## Calculated volume per atom and band gap of crystals that contain magnesium

Listed here are 12 crystals that contain magnesium together with their volume per atom and band gap, each value having been calculated at the PBEsol level in VASP 6.6.1.

| crystal | structure | volume per atom (Å³) | band gap (eV) |
|---|---|---|---|
| Mg2Pb | CdI2 type | 24.9 | 0.00 |
| MgSnSeC | Aem2 | 20.8 | 0.00 |
| Mg2NbO3 | P-3m1 | 9.6 | 0.00 |
| Mg3Pt2 | P6_3/mmc | 19.7 | 0.00 |
| MgHg2SeS2 | I-4m2 | 25.5 | 0.20 |
| MgGeO2 | Pnma | 13.4 | 1.13 |
| MgAg2GeS4 | I-4 | 21.7 | 1.15 |
| MgAlIn3CdO8 | R3m | 12.5 | 1.60 |
| Mg3CdTe4 | Pm | 33.6 | 1.79 |
| Na2MgS2 | P-4m2 | 24.6 | 2.75 |
| Ca3MgO4 | P4/mmm | 12.7 | 3.72 |
| MgZnSi2O6 | I222 | 14.1 | 3.93 |

MgAlIn3CdO8 and Ca3MgO4 have nearly the same volume per atom, 12.5 Å³ and 12.7 Å³, yet their band gaps differ clearly, at 1.60 eV and 3.72 eV. No clear relation between the volume per atom and the band gap appears in this table.

With PBEsol, band gaps typically come out smaller than measured.